The table lists the volume per atom and maximum atomic spin moment of 14 crystals of three elements, as calculated with PBEsol in Quantum ESPRESSO 7.5. The mean atomic mass column follows directly from the formula, not from the calculations.

| crystal | volume per atom (Å³) | max. spin moment of an atom (μB) | mean atomic mass (u) |
|---|---|---|---|
| FeNiB (Ima2) | 8.642 | 1.9 | 42 |
| TiNbO4 (R-3m) | 9.659 | 0.4 | 34 |
| TiTaO4 (R-3m) | 9.774 | 0.6 | 49 |
| VGaO3 (R-3) | 9.818 | 1.4 | 34 |
| Na2MnO3 (C2/m) | 10.322 | 2.5 | 25 |
| MnAlFe2 (Heusler) | 10.987 | 2.2 | 48 |
| HfVO4 (P-42_1m) | 11.003 | 0.8 | 49 |
| ZrCoO3 (R-3) | 11.241 | 2.5 | 40 |
| Fe2Ni5Pt (P4/mmm) | 11.289 | 3.0 | 75 |
| MnAlF5 (Immm) | 12.147 | 4.1 | 25 |
| SrFe2O3 (Cmmm) | 12.685 | 2.5 | 41 |
| Mn3Zn4Cr (P4/mmm) | 12.887 | 2.9 | 60 |
| CoCuAg2 (P4mm) | 13.828 | 1.7 | 85 |
| MnHgTe2 (P-4m2) | 32.285 | 4.2 | 128 |

The maximum atomic spin moment mostly increases along with the volume per atom. An exception is CoCuAg2: its volume per atom is larger than that of Na2MnO3 (13.828 Å³ against 10.322 Å³), yet its maximum atomic spin moment is smaller (1.7 μB against 2.5 μB). The 5 crystals that contain manganese have a mean maximum atomic spin moment of 3.2 μB, the others one of 1.6 μB.